# Crystals of space group P-3m1: computed minimum direct gap, mean nearest-neighbour distance and density

The table below lists the minimum direct gap, mean nearest-neighbour distance and density of 9 crystals of space group P-3m1, all calculated with rev-vdW-DF2 in VASP.

```
crystal     minimum direct gap (eV)  mean nearest-neighbour distance (Å)  density (g/cm³)
TiSn3Se4S4                     0.24                               2.6191            4.954
Hf2TiS6                        0.45                               2.5053            5.262
Ge2Bi2Te5                      0.54                               3.0337            7.093
GeH                            0.72                               1.5510            3.451
SiSnC2                         1.03                               2.0115            5.170
SiH                            2.11                               1.5023            1.496
BTe                            2.39                               1.9939            5.477
BSe                            2.94                               1.8926            4.544
BS                             3.20                               1.8252            2.582
```

Among these crystals, the highest density belongs to Ge2Bi2Te5 (7.093 g/cm³) and the lowest density to SiH (1.496 g/cm³). On the whole, a larger mean nearest-neighbour distance goes with a higher density in this table. Compared with BTe, TiSn3Se4S4 has the larger mean nearest-neighbour distance (2.6191 Å against 1.9939 Å). Even so, its density is lower: 4.954 g/cm³ against 5.477 g/cm³.